Using FLEUR MaX-R8.1 with PBEsol, the effective electron mass and band gap were calculated for 16 crystals of three elements, and the results are gathered in the table. The geometries were taken from an earlier relaxation carried out with HSE06. It is common for PBEsol to underestimate band gaps compared with measurement.

```
crystal                electron mass (mₑ)  band gap (eV)
Ca3PbF8 (Pm-3m)                      1.08            5.0
CaPb3F8 (Pm-3m)                      2.28            4.5
LiScO2 (R-3m)                        0.56            3.8
SrCaO2 (P-3m1)                       0.74            3.0
YBiO3 (P3m1)                         0.52            2.6
LiInO2 (R-3m)                        0.33            2.4
AlCuO2 (R-3m)                        0.69            1.9
SrSnO3 (I4/mcm)                      0.29            1.9
ZrPb2O4 (I4/mmm)                     0.38            1.8
LiInS2 (R-3m)                        0.46            1.6
Sr2NF (Fd-3m)                        0.32            1.4
NaGaO2 (R-3m)                        0.25            1.2
NbCoGe (half-Heusler)                0.24            1.1
TiNiGe (half-Heusler)                0.91            0.7
MgZn2P2 (P-3m1)                      0.20            0.4
Ge4Te3Se (Cm)                        0.18            0.3
```

The largest effective electron mass in the table belongs to CaPb3F8 (2.28 mₑ), and the smallest to Ge4Te3Se (0.18 mₑ). There is a general trend for the effective electron mass to be larger where the band gap is larger. LiInO2 does not fit this tendency: its band gap is larger than that of TiNiGe (2.4 eV against 0.7 eV), yet its effective electron mass is smaller (0.33 mₑ against 0.91 mₑ). On average, the effective electron mass comes to 1.37 mₑ for the 3 crystals that contain calcium and to 0.41 mₑ for the others.